# Formation energy, longitudinal speed of sound, shear modulus and elastic constant C11 across a set of crystals that contain iron

The table below lists the formation energy, longitudinal speed of sound, shear modulus and elastic constant C11 of 11 crystals that contain iron, all calculated with PBE in Quantum ESPRESSO 7.5.

| crystal | structure | formation energy (eV/atom) | longitudinal speed of sound (km/s) | shear modulus (GPa) | C11 (GPa) |
|---|---|---|---|---|---|
| FePt3 | Cu3Au type | -0.2112 | 4.4 | 85 | 315 |
| MnFePd6 | Fm-3m | -0.1839 | 4.9 | 65 | 214 |
| FePd3 | Cu3Au type | -0.1147 | 5.0 | 69 | 229 |
| TaFeSb | half-Heusler | -0.2692 | 5.1 | 89 | 326 |
| FeIr3 | Cu3Au type | -0.0323 | 5.2 | 160 | 440 |
| VFeSb | half-Heusler | -0.1880 | 5.5 | 59 | 281 |
| FeRh | CsCl type | -0.0613 | 5.6 | 79 | 259 |
| NbFeSb | half-Heusler | -0.3271 | 5.6 | 80 | 310 |
| FeNi3 | Cu3Au type | -0.0970 | 6.2 | 99 | 279 |
| FeCo | CsCl type | -0.0711 | 6.2 | 96 | 273 |
| TaNbAl2Fe4 | R-3m | -0.3957 | 6.6 | 131 | 382 |

On the whole, the elastic constant C11 follows the shear modulus, with crystals of higher shear modulus mostly showing a higher elastic constant C11. A counterexample is provided by FeRh, whose shear modulus of 79 GPa is higher than the 59 GPa of VFeSb, while its elastic constant C11 of 259 GPa is lower than that of VFeSb, which is 281 GPa.

A further exception is found in FeNi3 and FePt3. With 99 GPa, FeNi3 has a higher shear modulus than FePt3, which has 85 GPa, but the elastic constant C11 of FeNi3, 279 GPa, is lower than the 315 GPa of FePt3. The elastic constant C11 increases monotonically along VFeSb 281 GPa, NbFeSb 310 GPa, TaFeSb 326 GPa, in which one element is replaced by the next heavier member of its group.